Here we gather the calculated density of states near the Fermi level, Fermi velocity and density of 10 crystals that contain scandium. Every value was obtained with PBEsol using GPAW.

| crystal | DOS within 0.2 eV of the Fermi level (states/eV per atom) | mean Fermi velocity (×10⁵ m/s) | density (g/cm³) |
|---|---|---|---|
| ScNbC2 (R-3m) | 0.161 | 5.36 | 5.88 |
| ScTiC2 (R-3m) | 0.432 | 5.63 | 4.39 |
| MgScGe2 (Amm2) | 0.453 | 4.37 | 4.72 |
| Sc2ZnSn (P4/mmm) | 0.573 | 3.13 | 5.75 |
| Sc2ZnPb (P4/mmm) | 0.637 | 3.15 | 7.34 |
| ScSe (NiAs type) | 0.687 | 3.36 | 5.18 |
| LiSc2Pt (Heusler) | 0.739 | 2.28 | 6.95 |
| ScTiCu2 (Pmm2) | 0.895 | 2.00 | 6.01 |
| ScZrTaV (Pmm2) | 1.060 | 3.14 | 8.27 |
| ScCrMo2 (P2/m) | 1.067 | 3.51 | 7.90 |

- On the whole, the density of states near the Fermi level and the density rise together: where the density of states near the Fermi level is higher, the density is mostly higher too, with some exceptions.
- A counterexample is provided by MgScGe2, whose density of states near the Fermi level of 0.453 states/eV per atom is higher than the 0.161 states/eV per atom of ScNbC2, while its density (4.72 g/cm³) is nevertheless lower than the 5.88 g/cm³ of ScNbC2.
- Of all the crystals in the table, ScZrTaV has the highest density, at 8.27 g/cm³, whereas ScTiC2 has the lowest density, at 4.39 g/cm³.